Below, the table shows the densities of states near the Fermi level of 16 crystals that contain sodium, as we calculate them with LDA in FLEUR MaX-R8.1. Before these calculations, we relax the crystal structures with PBEsol. The mean atomic mass does not come from the calculations. It follows directly from the chemical formula.

\begin{tabular}{lrrr}
\hline
crystal & structure & mean atomic mass (u) & DOS within 0.2 eV of the Fermi level (states/eV per atom) \\
\hline
NaTiO2 & R-3m & 25.7 & 0.49 \\
Na6GeS & P-6m2 & 30.3 & 0.28 \\
Na3CeF6 & Fm-3m & 32.3 & 0.46 \\
NaMoO3 & R-3c & 33.4 & 0.21 \\
Na4MgCd & I422 & 38.1 & 0.47 \\
NaCuSi & P6\_3/mmc & 38.2 & 0.55 \\
NaZn2 & P6/mmm & 51.2 & 0.34 \\
NaZn2Ge2 & I4/mmm & 59.8 & 0.19 \\
NaIrSi3 & I4mm & 59.9 & 0.36 \\
NaAg2 & cubic Laves & 79.6 & 0.27 \\
NaSn2As2 & R-3m & 82.1 & 0.33 \\
NaIn2 & cubic Laves & 84.2 & 0.46 \\
Na2ScBiSb & P4/nmm & 84.3 & 0.81 \\
NaPd3 & I4/mmm & 85.6 & 1.15 \\
NaAu2 & cubic Laves & 139.0 & 0.23 \\
NaYBi6 & P4/mmm & 170.7 & 0.48 \\
\hline
\end{tabular}

The highest density of states near the Fermi level we find is that of NaPd3, 1.15 states/eV per atom, and the lowest density of states near the Fermi level is that of NaZn2Ge2, 0.19 states/eV per atom. The density of states near the Fermi level does not follow the mean atomic mass in any clear way here.